# Crystals of three elements: effective electron mass, effective hole mass and band gap

For 13 crystals of three elements, the effective electron mass, effective hole mass and band gap listed here come from calculations with mBJ, carried out in VASP. Before these calculations, the crystal structures had been relaxed with a different method, rev-vdW-DF2. The mean atomic mass shown alongside follows from the formula alone and is not a calculated result.

| crystal | structure | mean atomic mass (u) | electron mass (mₑ) | hole mass (mₑ) | band gap (eV) |
|---|---|---|---|---|---|
| B3PN2 | Cm | 15 | 0.5 | 0.553 | 1.987 |
| B2PN | Pmm2 | 17 | 0.8 | 0.567 | 1.941 |
| B3AsN2 | Cm | 23 | 0.5 | 0.447 | 1.644 |
| B3SbN2 | P31m | 30 | 0.4 | 0.884 | 1.895 |
| MgCdO2 | P4/nmm | 42 | 0.4 | 0.886 | 2.375 |
| ZnGeO2 | Cmc2_1 | 43 | 0.4 | 0.876 | 2.567 |
| GeSnS4 | P-3m1 | 53 | 0.5 | 0.954 | 1.390 |
| ZnSnO2 | P4/nmm | 54 | 0.4 | 0.964 | 0.661 |
| SrSnO2 | P4mm | 60 | 0.6 | 0.709 | 1.263 |
| GeSn3O4 | C2/m | 62 | 0.3 | 1.771 | 0.464 |
| GeSnS2 | P4mm | 64 | 0.5 | 0.527 | 0.610 |
| GeSnS2 | Pma2 | 64 | 0.3 | 0.364 | 1.010 |
| CdSnO2 | P4mm | 66 | 0.5 | 0.885 | 1.494 |

In most cases, the crystals with the higher mean atomic mass turn out to be the ones with the smaller band gap. CdSnO2 and ZnSnO2 go against the tendency: CdSnO2 has the higher mean atomic mass of the two (66 u against 54 u), while its band gap is larger (1.494 eV against 0.661 eV). The largest band gap in the table belongs to ZnGeO2, at 2.567 eV, while GeSn3O4 sits at the other end with 0.464 eV. The 7 crystals in the table that contain tin have a mean band gap of 0.985 eV, compared with 2.068 eV for the rest.